**Formation energy and volume per atom of crystals that contain antimony**

The table lists formation energy and volume per atom for 17 crystals that contain antimony, calculated with SevenNet-l3i5 in SevenNet 0.13.0. The mean atomic mass is fixed by the chemical formula rather than computed.

```
crystal,formation energy (eV/atom),mean atomic mass (u),volume per atom (Å³)
LiSbO3 (R-3),-1.69,35.3,11.77
Sb2AsPO10 (C2),-1.48,36.4,13.45
MgBiSbO6 (P4_2nm),-1.49,50.1,12.54
Ni4SbAsP2S4 (P1),-0.34,51.8,15.28
PbSb2O6 (P-31m),-1.43,60.7,15.29
V3Sb (Pm-3n),-0.20,68.6,15.02
Al3Ga2Sb2As3 (R3m),-0.30,68.9,26.13
Ni3Sb (P6_3/mmc),-0.17,74.5,12.91
ZnSnSbP (I2_12_12_1),-0.13,84.2,27.73
Zr6AlSb (C2/m),-0.35,87.0,21.98
Ag3Bi2SbS6 (P-3m1),-0.20,88.0,22.28
Al2GaInSb4 (R3m),-0.14,90.7,31.65
In6SbAs3P2 (P31m),-0.22,91.4,29.51
AlIn5Sb2As4 (Pmm2),-0.22,95.4,30.73
MnCoSb4 (P2/m),-0.11,100.2,21.68
In3SbAs2 (Cm),-0.19,102.7,31.84
Au12Pb3Sb (Fmm2),-0.02,194.2,21.91
```

Crystals with a higher mean atomic mass mostly have a larger volume per atom as well. An exception appears with MnCoSb4 (mean atomic mass 100.2 u, volume per atom 21.68 Å³) and ZnSnSbP (mean atomic mass 84.2 u, volume per atom 27.73 Å³): the crystal with the higher mean atomic mass, MnCoSb4, has the smaller volume per atom. Another case that does not fit is Au12Pb3Sb compared with Al2GaInSb4. With 194.2 u, Au12Pb3Sb has a higher mean atomic mass than Al2GaInSb4 with 90.7 u, and still the volume per atom of Au12Pb3Sb (21.91 Å³) is smaller than that of Al2GaInSb4 (31.65 Å³). For the volume per atom, the two ends of the table are LiSbO3 at 11.77 Å³ and In3SbAs2 at 31.84 Å³.